**Work function, density of states near the Fermi level and surface energy in a set of films with (001) faces**

We calculated the work function, density of states near the Fermi level and surface energy of 20 films with (001) faces with PBEsol, using GPAW. The results are summarized in the table.

```
crystal       crystal structure    film  work function (eV)  DOS within 0.2 eV of the Fermi level (states/eV per atom)  surface energy (J/m²)
NbO2(001)                  C2/m  18.9 Å                2.71                                                      0.382                   1.02
TiNbN2(001)            I4_1/amd   4.3 Å                2.96                                                      0.767                   1.50
Ti2NbN3(001)               Immm  18.2 Å                3.46                                                      0.428                   2.77
ScSe(001)             rock salt   5.4 Å                3.47                                                      0.520                   0.39
TiSi2(001)                 Fddd  12.7 Å                3.72                                                      0.562                   2.12
TiPt(001)                  Pmma   9.6 Å                3.94                                                      1.110                   2.00
In(001)                  I4/mmm  18.0 Å                4.02                                                      0.486                   0.53
Fe(001)                     bcc  11.2 Å                4.03                                                      1.268                   3.04
TiGe2(001)                 Fddd   8.7 Å                4.10                                                      0.914                   1.78
ZrSi2(001)                 Cmcm   3.7 Å                4.18                                                      0.544                   1.80
Al2Cu(001)                 P2/m  13.2 Å                4.20                                                      0.358                   1.08
ZrTiSi4(001)               C2/m   7.2 Å                4.27                                                      0.401                   1.75
NbPdSi(001)                Pnma   7.4 Å                4.34                                                      0.822                   2.51
AuSb2(001)                 Pa-3  13.3 Å                4.47                                                      0.391                   0.49
Fe2Ni(001)                 Cmcm   5.1 Å                4.57                                                      1.117                   2.72
Cu(001)                     fcc  10.7 Å                4.67                                                      0.292                   1.78
Ru2Si(001)                 Pnma  11.1 Å                4.68                                                      0.844                   2.67
Co5Pt(001)                 P2/m  18.4 Å                5.22                                                      1.072                   2.70
TiAu2(001)               I4/mmm  12.7 Å                5.25                                                      1.063                   1.92
CoIr2(001)                 C2/c   8.6 Å                5.51                                                      1.321                   2.57
```

The density of states near the Fermi level is highest for CoIr2(001) and lowest for Cu(001), with values of 1.321 states/eV per atom and 0.292 states/eV per atom. Crystals with a higher surface energy tend to have a higher density of states near the Fermi level as well. Compare Ti2NbN3(001) with TiGe2(001): the surface energy is 2.77 J/m² for Ti2NbN3(001) and 1.78 J/m² for TiGe2(001), so Ti2NbN3(001) has the higher surface energy. Its density of states near the Fermi level, however, is lower, 0.428 states/eV per atom against 0.914 states/eV per atom.